18 films that contain silicon, mean nearest-neighbour distance and surface energy. All values calculated with CHGNet 0.3.0 in the chgnet package.

| crystal | crystal structure | film | mean nearest-neighbour distance (Å) | surface energy (J/m²) |
|---|---|---|---|---|
| BaPtSi(001) | P2_13 | 9.9 Å | 2.635 | 0.48 |
| TiSiGe(010) | Fdd2 | 6.4 Å | 2.628 | 0.89 |
| W2MoSi6(100) | C2/m | 11.7 Å | 2.562 | 0.63 |
| WMo3Si8(010) | Immm | 11.8 Å | 2.558 | 0.63 |
| WSi2(001) | I4/mmm | 3.9 Å | 2.547 | 0.83 |
| HfPdSi(010) | Pnma | 5.8 Å | 2.528 | 1.25 |
| TiSi2(110) | Fddd | 8.2 Å | 2.474 | 1.29 |
| CeFeSi(100) | P4/nmm | 10.0 Å | 2.469 | 0.86 |
| TiSi(100) | Pnma | 9.7 Å | 2.450 | 1.57 |
| Co2Si(001) | Pnma | 3.5 Å | 2.311 | 1.96 |
| NiSi(010) | Pnma | 8.5 Å | 2.266 | 1.32 |
| Si2GeC(11-20) | R3m | 10.0 Å | 1.992 | 0.57 |
| PtSi2SnC2(010) | Imm2 | 8.1 Å | 1.990 | 1.17 |
| Si4GeC3(010) | Cm | 4.8 Å | 1.917 | 1.30 |
| SnSiO4(010) | Cmmm | 15.9 Å | 1.851 | 1.01 |
| SiGeO4(110) | I4_1md | 4.4 Å | 1.751 | 0.64 |
| SiO2(001) | rutile | 5.4 Å | 1.686 | 0.32 |
| Si2N2O(110) | Cmc2_1 | 18.8 Å | 1.673 | 1.57 |

The data show no clear dependence of mean nearest-neighbour distance on surface energy. Mean nearest-neighbour distance ranges from 1.673 Å for Si2N2O(110) to 2.635 Å for BaPtSi(001). Although W2MoSi6(100) and SiGeO4(110) are nearly equal in surface energy, at 0.63 J/m² and 0.64 J/m², their mean nearest-neighbour distance differs clearly, at 2.562 Å and 1.751 Å.